For 18 films that contain aluminium, the band gap, ionisation energy and electron affinity given here were calculated with LDA, using SIESTA 5.4.2. The structural parameters on which these values rest were obtained in an earlier relaxation with PBEsol.

```
crystal             crystal structure    film  band gap (eV)  ionisation energy (eV)  electron affinity (eV)
CaAlAs(11-20)                    P3m1   9.9 Å           0.34                     3.6                    3.30
Sc2AlInN4(11-20)                 R-3m   7.9 Å           0.71                     4.0                    3.32
AlIn2Sb3(11-20)                  P3m1   9.1 Å           0.79                     4.8                    3.97
AlN(110)                    rock salt   7.2 Å           0.82                     4.7                    3.85
Al4GaSb2As3(11-20)                R3m   8.3 Å           0.85                     5.1                    4.25
Al2SbAs(11-20)                    R3m   8.4 Å           0.85                     5.1                    4.27
AlGaInSb3(010)                   Imm2   4.4 Å           0.90                     4.9                    4.04
Al2AsP(11-20)                     R3m  11.8 Å           1.01                     5.5                    4.49
InAlN2(11-20)                     R3m   6.6 Å           1.10                     5.5                    4.43
Y2ScAlN4(11-20)                   R3m   6.5 Å           1.20                     3.2                    2.04
AlGaHgO4(11-20)                   R3m   7.8 Å           1.24                     6.8                    5.59
Al3In2SbAs4(11-20)                R3m   4.2 Å           1.69                     5.5                    3.76
Al2GaIn2As5(11-20)                R3m   4.1 Å           1.72                     5.5                    3.77
AlGa4P5(11-20)                    R3m   3.8 Å           1.84                     5.7                    3.83
Al4SiO8(001)                     C2/m  22.1 Å           2.54                     6.9                    4.40
Al2O3(11-20)                      R-3   7.2 Å           3.44                     7.6                    4.19
TaAlO4(100)                      C2/m  11.6 Å           3.75                     7.8                    4.10
NbAlO4(010)                      Pnc2   4.6 Å           3.81                     8.9                    5.09
```

The band gap ranges from 0.34 eV for CaAlAs(11-20) to 3.81 eV for NbAlO4(010). In general, a larger band gap goes together with a higher ionisation energy in this set, although the relation is not strict. The tendency does not hold for Y2ScAlN4(11-20) and Al4GaSb2As3(11-20). With a band gap of 1.20 eV, Y2ScAlN4(11-20) exceeds Al4GaSb2As3(11-20) (0.85 eV) in this respect, but its ionisation energy of 3.2 eV is lower than that of Al4GaSb2As3(11-20), which is 5.1 eV. Averaged over the 5 crystals that contain oxygen, the band gap is 2.96 eV. For the others it is 1.06 eV.